Crystals of three elements: mean nearest-neighbour distance and formation energy

Table 1 lists the mean nearest-neighbour distance and formation energy of 13 crystals of three elements, calculated at the PET-OMat-S level with UPET. Mean atomic masses were taken from the formulas and are not results of the calculations.

| crystal | structure | mean atomic mass (u) | mean nearest-neighbour distance (Å) | formation energy (eV/atom) |
|---|---|---|---|---|
| InPdSn2 | P-3m1 | 114.66 | 2.7906 | −0.2608 |
| Ba2PbP2 | Cmc2_1 | 108.76 | 2.9493 | −0.7649 |
| ZnNi3Pt2 | C2/m | 105.27 | 2.6031 | −0.1836 |
| Zr5CuSn3 | P6_3/mcm | 97.31 | 2.8493 | −0.5569 |
| CdHgS2 | Cm | 94.28 | 2.5773 | −0.3836 |
| AlCu2W | P4/mmm | 84.48 | 2.5726 | 0.0500 |
| MnInCu4 | P6_3mc | 70.66 | 2.5795 | 0.0507 |
| TmFe2Si2 | I4/mmm | 67.36 | 2.4171 | −0.6859 |
| Ag3SnP7 | P2_1/m | 59.92 | 2.3294 | −0.0634 |
| TiRuSi | Pnma | 59.01 | 2.4973 | −0.8121 |
| CaZn2P2 | P-3m1 | 46.56 | 2.5425 | −0.7112 |
| Ti5Al10Ru | P4mm | 38.14 | 2.7526 | −0.4316 |
| ZrTiH2 | Pmm2 | 35.28 | 1.9403 | −0.3902 |

A higher mean atomic mass is, for most entries, accompanied by a larger mean nearest-neighbour distance. One departure from this trend involves AlCu2W and Ti5Al10Ru: although the mean atomic mass of AlCu2W is higher (84.48 u versus 38.14 u), its mean nearest-neighbour distance, 2.5726 Å, is smaller than that of Ti5Al10Ru, 2.7526 Å. In TmFe2Si2 and CaZn2P2 we find one more exception: TmFe2Si2 has the higher mean atomic mass (67.36 u vs. 46.56 u), while its mean nearest-neighbour distance is smaller (2.4171 Å vs. 2.5425 Å). Ba2PbP2 shows the largest mean nearest-neighbour distance in the set, 2.9493 Å, and ZrTiH2 the smallest, 1.9403 Å.